**Crystals of three elements compared by minimum optical phonon frequency, volume per atom and density**

For 9 crystals of three elements, the minimum optical phonon frequency, volume per atom and density were calculated with GPAW at the PBE level and are given in the table.

| crystal | min. optical phonon at Γ (cm⁻¹) | volume per atom (Å³) | density (g/cm³) |
|---|---|---|---|
| Al3PN2 (Cmc2_1) | 168.7 | 13.313 | 2.909 |
| GeSn3O8 (Cmmm) | 115.7 | 11.777 | 6.542 |
| HfTa2C3 (P-3m1) | 103.9 | 11.636 | 13.709 |
| SrClF (P4/nmm) | 98.4 | 20.451 | 3.845 |
| MgHgO2 (P3m1) | 50.4 | 15.017 | 7.101 |
| Cs2ClF (R-3m) | 42.1 | 35.652 | 3.729 |
| MnCdSe2 (R3m) | 40.0 | 27.571 | 4.898 |
| SrAuBi (P6_3/mmc) | -27.2 | 30.826 | 8.863 |
| KIO4 (F-43m) | -109.2 | 25.042 | 2.542 |

There is a tendency for the minimum optical phonon frequency to be lower in crystals whose volume per atom is larger. Cs2ClF has a larger volume per atom than KIO4 (35.652 Å³ against 25.042 Å³), but its minimum optical phonon frequency is higher (42.1 cm⁻¹ against -109.2 cm⁻¹). Al3PN2 has the highest minimum optical phonon frequency (168.7 cm⁻¹) and KIO4 the lowest (-109.2 cm⁻¹). Because volumes from PBE are usually slightly larger than measured, the resulting densities are slightly underestimated. The table reports imaginary phonon frequencies as negative values. Any such value means that the structure is unstable in its present form.